Here we look at 13 point defects in crystals that contain hafnium. For each one, the table gives the maximum shift of a host atom and outward shift of the neighbours as calculated with SevenNet-l3i5 using SevenNet 0.13.0.

\begin{tabular}{lrrrr}
\hline
crystal & crystal structure & defect & max. shift of a host atom (Å) & mean outward shift of neighbours (Å) \\
\hline
HfN & rock salt & N vacancy, cell of 31 atoms & 0.029 & -0.026 \\
HfTiSO & P3m1 & Ti-on-Hf antisite, cell of 36 atoms & 0.503 & 0.305 \\
HfWN2 & P-6 & W-on-Hf antisite (6-fold site), cell of 36 atoms & 0.111 & -0.063 \\
HfTiSi4 & Amm2 & Hf vacancy, cell of 29 atoms & 0.192 & -0.112 \\
Hf5N5O2 & C2/m & Hf vacancy (next to 5 N and 1 O), cell of 35 atoms & 0.331 & 0.162 \\
Hf2TiSnO8 & Immm & Ti-on-Hf antisite, cell of 24 atoms & 0.098 & -0.069 \\
HfBe5 & P6/mmm & Be-on-Hf antisite, cell of 54 atoms & 0.338 & -0.066 \\
HfWO5 & C2 & O vacancy (next to 2 W), cell of 27 atoms & 0.231 & 0.218 \\
HfTi2GeO8 & C222 & O vacancy (next to 1 Hf and 2 Ti), cell of 35 atoms & 0.351 & 0.092 \\
HfTiPb2O6 & P4mm & O vacancy (next to 1 Ti), cell of 39 atoms & 0.420 & 0.420 \\
HfMoSi2C4 & P3m1 & C vacancy (next to 1 Mo and 3 Si), cell of 31 atoms & 0.360 & 0.086 \\
HfTiB2 & P2\_1/m & Ti vacancy, cell of 31 atoms & 0.109 & 0.063 \\
HfTi3O8 & Cmmm & O vacancy (site 3 of 3), cell of 23 atoms & 0.391 & 0.312 \\
\hline
\end{tabular}

Next, compare outward shift of the neighbours and maximum shift of a host atom. In this table, a larger outward shift of the neighbours usually goes along with a larger maximum shift of a host atom. Not every pair follows it. Compare the N vacancy in HfN and the Hf vacancy in HfTiSi4: the outward shift of the neighbours of the N vacancy in HfN is -0.026 Å, that of the Hf vacancy in HfTiSi4 is -0.112 Å, but for the maximum shift of a host atom we find 0.029 Å for the N vacancy in HfN and 0.192 Å for the Hf vacancy in HfTiSi4, so the maximum shift of a host atom of the N vacancy in HfN is smaller.

Among these crystals, the O vacancy in HfTiPb2O6 has the largest outward shift of the neighbours (0.420 Å). The smallest value, -0.112 Å, is found for the Hf vacancy in HfTiSi4. Splitting the table into two groups helps. Those that contain oxygen, 7 crystals in all, average 0.206 Å in outward shift of the neighbours, compared with -0.020 Å for the rest.